The table below lists the mean nearest-neighbour distance, elastic constant C12, elastic constant C44 and elastic constant C11 of 15 crystals with the cubic perovskite structure, all calculated with LDA in VASP.

| crystal | mean nearest-neighbour distance (Å) | C12 (GPa) | C44 (GPa) | C11 (GPa) |
|---|---|---|---|---|
| YAlO3 | 1.97 | 129 | 160.83 | 436 |
| PbGeO3 | 2.06 | 139 | 152.83 | 316 |
| BaVO3 | 2.09 | 134 | 143.44 | 360 |
| BaFeO3 | 2.09 | 125 | 131.93 | 295 |
| BaTiO3 | 2.13 | 118 | 131.02 | 349 |
| PbTiO3 | 2.11 | 134 | 104.05 | 347 |
| CaTiO3 | 2.06 | 107 | 100.50 | 401 |
| NaMoO3 | 2.08 | 94 | 69.74 | 483 |
| LiTaO3 | 2.12 | 76 | 68.52 | 509 |
| PbZrO3 | 2.23 | 94 | 64.56 | 356 |
| BaPbO3 | 2.30 | 66 | 60.05 | 254 |
| TaAgO3 | 2.13 | 111 | 54.93 | 492 |
| KZnF3 | 2.16 | 62 | 34.57 | 167 |
| TiBiO3 | 2.11 | 142 | 29.02 | 339 |
| NaMoS3 | 2.52 | 66 | 24.64 | 160 |

The mean nearest-neighbour distance is largest for NaMoS3 (2.52 Å) and smallest for YAlO3 (1.97 Å). There is a tendency for a larger mean nearest-neighbour distance to go with a lower elastic constant C44. It is a tendency, not a strict rule. The tendency does not hold for PbZrO3 and TiBiO3. Although PbZrO3 has a larger mean nearest-neighbour distance (2.23 Å against 2.11 Å), its elastic constant C44 (64.56 GPa) is higher than that of TiBiO3 (29.02 GPa). A similar mean nearest-neighbour distance does not guarantee a similar elastic constant C44. BaVO3 and NaMoO3 sit at 2.09 Å and 2.08 Å, yet their elastic constant C44 values are 143.44 GPa and 69.74 GPa.